### Calculated surface energy, maximum atomic spin moment and electron affinity of films that contain manganese

Each row of the table is one of 9 films that contain manganese, with its surface energy, maximum atomic spin moment and electron affinity as obtained from PBEsol calculations in Quantum ESPRESSO.

| crystal | crystal structure | film | surface energy (J/m²) | max. spin moment of an atom (μB) | electron affinity (eV) |
|---|---|---|---|---|---|
| CaMnO3(100) | Pnma | 5.3 Å | 1.0 | 2.2 | 4.30 |
| MnO2(001) | Pnma | 7.0 Å | 0.7 | 2.4 | 5.99 |
| YMnO3(100) | Pnma | 5.6 Å | 1.1 | 3.0 | 4.02 |
| LiMnPO4(100) | I-4 | 7.2 Å | 0.6 | 3.8 | 3.99 |
| MnSeO3(100) | Pnma | 12.0 Å | 0.5 | 4.0 | 4.47 |
| MnHgSeS(11-20) | P3m1 | 8.3 Å | 0.3 | 4.0 | 4.65 |
| K2MnF4(001) | I4/mmm | 19.7 Å | 0.2 | 4.1 | 1.07 |
| Na2MnCl4(010) | Pbam | 11.7 Å | 0.3 | 4.3 | 3.39 |
| MnTe(11-20) | wurtzite | 4.4 Å | 0.3 | 4.3 | 4.36 |

As a general tendency, the surface energy and the maximum atomic spin moment move in opposite directions: crystals whose surface energy is higher usually have a smaller maximum atomic spin moment. K2MnF4(001) and Na2MnCl4(010) are one counterexample. The surface energy of Na2MnCl4(010) (0.3 J/m²) is higher than that of K2MnF4(001) (0.2 J/m²), but the maximum atomic spin moment of Na2MnCl4(010) (4.3 μB) is larger than that of K2MnF4(001) (4.1 μB). The 5 crystals that contain oxygen have a mean surface energy of 0.8 J/m², against 0.3 J/m² for the rest.